**Table of effective hole mass, minimum optical phonon frequency and maximum zone-centre phonon frequency without LO shift for crystals that contain niobium**

The table lists effective hole mass, minimum optical phonon frequency and maximum zone-centre phonon frequency without LO shift for 7 crystals that contain niobium, calculated with PBE in CP2K.

| crystal | hole mass (mₑ) | min. optical phonon at Γ (cm⁻¹) | max. phonon at Γ, no LO shift (cm⁻¹) |
|---|---|---|---|
| LuNbSi2O8 (I-4m2) | 3.1 | 115.58 | 1021.8 |
| Li2TaNbO6 (P4/mmm) | 1.7 | -232.95 | 885.9 |
| Li2NbVO6 (R3) | 2.6 | 150.02 | 865.7 |
| NbGaC2 (P6_3mc) | 0.7 | 88.11 | 775.6 |
| NbBiO4 (Cmmm) | 0.4 | -207.97 | 716.6 |
| TaNbN2 (Imm2) | 0.2 | 190.25 | 580.9 |
| KNbS3 (R3m) | 0.7 | 90.02 | 389.1 |

A larger effective hole mass generally goes with a higher maximum zone-centre phonon frequency without LO shift here, though not in every case. One exception: the effective hole mass of KNbS3 is larger than that of NbBiO4, 0.7 mₑ against 0.4 mₑ, yet its maximum zone-centre phonon frequency without LO shift, 389.1 cm⁻¹, is lower than 716.6 cm⁻¹. Of all entries, LuNbSi2O8 has the largest effective hole mass, 3.1 mₑ, and TaNbN2 the smallest effective hole mass, 0.2 mₑ. For the 4 crystals that contain oxygen, mean effective hole mass is 1.9 mₑ. For all others it is 0.5 mₑ. The negative values are imaginary phonon frequencies. They indicate that the structure is not stable in this form.